Computed values of band gap and volume per atom for crystals of space group R-3m that contain tellurium

The 9 crystals of space group R-3m that contain tellurium in the table below are compared by their band gap and volume per atom, which were computed with the unnamed code at the r2SCAN level. While the other values come from the calculations, the mean atomic mass is fixed by the formula of each crystal.

| crystal | mean atomic mass (u) | band gap (eV) | volume per atom (Å³) |
|---|---|---|---|
| Te | 128 | 0.00 | 32.39 |
| As2Te | 92 | 0.00 | 24.05 |
| Te2S3 | 70 | 0.00 | 24.94 |
| BiTe | 168 | 0.00 | 33.33 |
| ScAgTe2 | 102 | 0.61 | 26.91 |
| LaCuTe2 | 114 | 1.02 | 29.27 |
| Ba2TeS | 109 | 1.97 | 38.23 |
| SrCaTe2 | 96 | 2.05 | 35.02 |
| Sr2TeSe | 95 | 2.21 | 34.16 |

The volume per atom and the band gap appear to be linked, since a larger volume per atom generally comes with a larger band gap in this set. An example that breaks the trend is BiTe, whose volume per atom of 33.33 Å³ is larger than the 26.91 Å³ of ScAgTe2, but whose band gap of 0.00 eV is smaller than the 0.61 eV of ScAgTe2.